Using r2SCAN calculations run in GPAW, the defect formation energy and gap between filled and empty levels were determined for 8 point defects in crystals that contain silicon. The results are shown below.

```
crystal	crystal structure	defect	defect formation energy (eV)	gap between filled and empty levels (eV)
Si5Sn3	Pmm2	Si-on-Sn antisite (site 1 of 3), cell of 32 atoms	0.3	0.077
Si5Ge	Cmc2_1	Si-on-Ge antisite, cell of 36 atoms	-0.2	0.654
Mg2Si	antifluorite	Si-on-Mg antisite, cell of 24 atoms	2.5	0.000
Si2GeSn	P-4m2	Si-on-Sn antisite, cell of 32 atoms	-0.3	0.433
TiPtSi	Pnma	Ti vacancy, cell of 23 atoms	3.1	0.000
Si4GeSn	C222_1	Ge-on-Si antisite (next to 2 Ge and 2 Sn), cell of 24 atoms	-0.1	0.598
Si	Ia-3	Si vacancy, cell of 31 atoms	2.4	0.000
Si10Ge12SnPb	P1	Si vacancy (site 6 of 10), cell of 23 atoms	2.6	0.000
```

For the 4 crystals that contain germanium, the gap between filled and empty levels averages 0.421 eV. The remaining entries average 0.019 eV. On the whole, the gap between filled and empty levels runs against the defect formation energy, with crystals of higher defect formation energy mostly showing a smaller gap between filled and empty levels. Comparing the Si-on-Ge antisite in Si5Ge with the Si-on-Sn antisite in Si2GeSn shows a departure from the tendency: the Si-on-Ge antisite in Si5Ge has the higher defect formation energy (-0.2 eV versus -0.3 eV) but the larger gap between filled and empty levels (0.654 eV versus 0.433 eV). The energies listed are for neutral defects, where atoms are exchanged with the pure elements.